Survey of formation energy and band gap across crystals that contain oxygen

This section reports calculated formation energy and band gap for 10 crystals that contain oxygen. All values come from PBE calculations carried out in Quantum ESPRESSO 7.5.

| crystal | formation energy (eV/atom) | band gap (eV) |
|---|---|---|
| Hf3SnO8 (I-42m) | -2.9780 | 3.618 |
| RbHf2AlO6 (P4/mmm) | -2.8856 | 2.421 |
| Sr2ZrSnO6 (I4/m) | -2.7575 | 3.881 |
| Nb2O5 (C2/m) | -2.6509 | 2.476 |
| HfWSi2O8 (Pm) | -2.4612 | 0.000 |
| Li4Ta3NbGe4O20 (Pm) | -2.2908 | 3.581 |
| Ca2LiBiO4 (P4/mmm) | -1.7191 | 0.000 |
| Ba3CaP2O (P4/mmm) | -1.2518 | 0.000 |
| SrCuSO (Pmmm) | -1.1839 | 0.000 |
| RhIrO4 (Cmmm) | -0.8052 | 0.000 |

As a rule, though not without exceptions, the crystals with a higher formation energy are those with a smaller band gap. An exception is Li4Ta3NbGe4O20 compared with RbHf2AlO6: although the formation energy of Li4Ta3NbGe4O20 is higher (-2.2908 eV/atom against -2.8856 eV/atom), its band gap is larger (3.581 eV against 2.421 eV).